# Mean nearest-neighbour distance and formation energy of crystals that contain cadmium

For this table I ran SevenNet 0.13.0 with SevenNet-l3i5 on 12 crystals that contain cadmium and took their mean nearest-neighbour distance and formation energy from the output. Keep in mind that the mean atomic mass is not a computed result. It is fixed by the composition.

| crystal | mean nearest-neighbour distance (Å) | formation energy (eV/atom) | mean atomic mass (u) |
|---|---|---|---|
| Cd2TeS (P4/mmm) | 2.9051 | -0.33 | 96.12 |
| CdPtPb (P4/nmm) | 2.8808 | -0.20 | 171.56 |
| KCdCl3 (cubic perovskite) | 2.8481 | -1.46 | 51.57 |
| Cd3As2 (Pn-3m) | 2.8052 | 0.04 | 97.41 |
| CdHg4Se5 (Imm2) | 2.7067 | -0.29 | 130.96 |
| Cd7Te2Se2S3 (Imm2) | 2.6457 | -0.57 | 92.59 |
| Mg2Cd2SeS3 (Cm) | 2.5135 | -0.99 | 56.07 |
| ZnCdHgS3 (Imm2) | 2.4780 | -0.52 | 79.09 |
| MgZnCd2Hg2O6 (Cm) | 2.0997 | -1.04 | 67.64 |
| ZnCd3O4 (P-43m) | 2.0986 | -1.10 | 58.33 |
| CdCu2O3 (P3m1) | 2.0136 | -0.55 | 47.92 |
| Mg2Zn3CdO6 (R3) | 2.0109 | -1.76 | 37.76 |

There is a loose tendency for crystals with a higher mean atomic mass to have a larger mean nearest-neighbour distance too. One case that goes against this is ZnCdHgS3 and KCdCl3: ZnCdHgS3 has the higher mean atomic mass of the two (79.09 u against 51.57 u), yet its mean nearest-neighbour distance of 2.4780 Å is smaller than the 2.8481 Å of KCdCl3. CdHg4Se5 and Cd2TeS likewise do not fit. Although the mean atomic mass of CdHg4Se5 is higher (130.96 u versus 96.12 u), CdHg4Se5 has a mean nearest-neighbour distance of 2.7067 Å, which is smaller than the 2.9051 Å I got for Cd2TeS. Of all the crystals here, Cd2TeS has the largest mean nearest-neighbour distance, 2.9051 Å, and Mg2Zn3CdO6 the smallest mean nearest-neighbour distance, 2.0109 Å.